**Change in volume per atom and distance to the site's neighbours of point defects in crystals that contain silicon**

We calculated the change in volume per atom and distance to the site's neighbours of 9 point defects in crystals that contain silicon with r2SCAN, using GPAW, and collected the results in the table.

\begin{tabular}{lrrrr}
\hline
crystal & crystal structure & defect & change in volume (\%) & mean distance to neighbours (Å) \\
\hline
PtSi & Pnma & 25\% Al & 0.42 & 2.6300 \\
Si3Ge3Sn2 & P3m1 & 16.7\% Al & 0.86 & 2.6141 \\
Si3Ge4Sn & Pmm2 & 25\% As & 1.05 & 2.5729 \\
SrSi2 & P4\_132 & 6.25\% Ge & 0.81 & 2.4645 \\
SiGe2 & P3m1 & 8.33\% Ga & 0.36 & 2.4351 \\
Si5Pb & P3m1 & Al-doped, cell of 24 atoms & -2.39 & 2.4171 \\
Si & diamond & 1.85\% P & -0.40 & 2.3582 \\
HfSiC2 & P6\_3mc & 25\% N & -2.61 & 2.0233 \\
SiC & P6\_3mc & 25\% Ni & 0.03 & 1.9123 \\
\hline
\end{tabular}

The largest change in volume per atom in the table belongs to Si3Ge4Sn with 25% As (1.05 %), the smallest to HfSiC2 with 25% N (-2.61 %). There is a clear tendency in the table. Crystals whose distance to the site's neighbours is larger usually have a change in volume per atom that is larger. One pair that goes against it is PtSi with 25% Al (distance to the site's neighbours 2.6300 Å, change in volume per atom 0.42 %) and Si3Ge4Sn with 25% As (distance to the site's neighbours 2.5729 Å, change in volume per atom 1.05 %). PtSi with 25% Al has the larger distance to the site's neighbours, yet its change in volume per atom is smaller. Compare SiGe2 with 8.33% Ga and Al-doped Si5Pb: the distance to the site's neighbours is almost equal (2.4351 Å against 2.4171 Å), while the change in volume per atom is 0.36 % against -2.39 %. Take the 3 crystals that contain germanium. Their mean change in volume per atom is 0.76 %, against -0.69 % for the others.